The table lists density of states near the Fermi level and volume per atom for 9 crystals that contain cobalt. I calculated all values with LDA in GPAW.

| crystal | structure | DOS within 0.2 eV of the Fermi level (states/eV per atom) | volume per atom (Å³) |
|---|---|---|---|
| MnCo2 | CdI2 type | 1.5 | 9.77 |
| GaCo3N | Pm-3m | 0.9 | 9.85 |
| MnFe2Co | P4/mmm | 1.3 | 10.39 |
| Al3CoNi2 | P-3m1 | 0.6 | 11.28 |
| Al4CoNi2Ag | P4/mmm | 0.5 | 12.28 |
| Al2Co2Ni | P3m1 | 1.2 | 12.28 |
| TaCoNiIr | Pmmm | 0.8 | 12.49 |
| HfInFeCo | F-43m | 0.3 | 14.02 |
| CoSb | NiAs type | 0.6 | 15.73 |

- Where the density of states near the Fermi level is higher, the volume per atom is mostly smaller.
- One exception: Al2Co2Ni has a higher density of states near the Fermi level than Al3CoNi2, 1.2 states/eV per atom against 0.6 states/eV per atom, but its volume per atom is larger, 12.28 Å³ against 11.28 Å³.
- The density of states near the Fermi level is highest for MnCo2, with 1.5 states/eV per atom, and lowest for HfInFeCo, with 0.3 states/eV per atom.